Computed shortest interatomic distance and density of crystals with the fcc structure

The table lists the shortest interatomic distance and density of 8 crystals with the fcc structure, calculated with PBE in the unnamed plane-wave code.

| crystal | shortest distance (Å) | density (g/cm³) |
|---|---|---|
| Ce | 3.35 | 8.8 |
| Rh | 2.71 | 12.2 |
| Ca | 3.91 | 1.6 |
| Ir | 2.74 | 22.0 |
| Pd | 2.79 | 11.5 |
| Ag | 2.93 | 10.0 |
| Sr | 4.26 | 2.7 |
| Au | 2.94 | 18.2 |

- On the whole, the density falls as the shortest interatomic distance rises, though the trend admits exceptions.
- One departure from the trend concerns Au and Pd. The shortest interatomic distance is 2.94 Å for Au and 2.79 Å for Pd, while the density is 18.2 g/cm³ and 11.5 g/cm³ respectively, so the density of Au is higher.
- Although their shortest interatomic distance is almost equal (2.93 Å for Ag, 2.94 Å for Au), the two crystals differ markedly in density, with 10.0 g/cm³ and 18.2 g/cm³.
- The shortest interatomic distance is largest for Sr, with 4.26 Å, and smallest for Rh, with 2.71 Å.

PBE generally yields slightly expanded volumes, and the densities it gives are accordingly somewhat underestimated.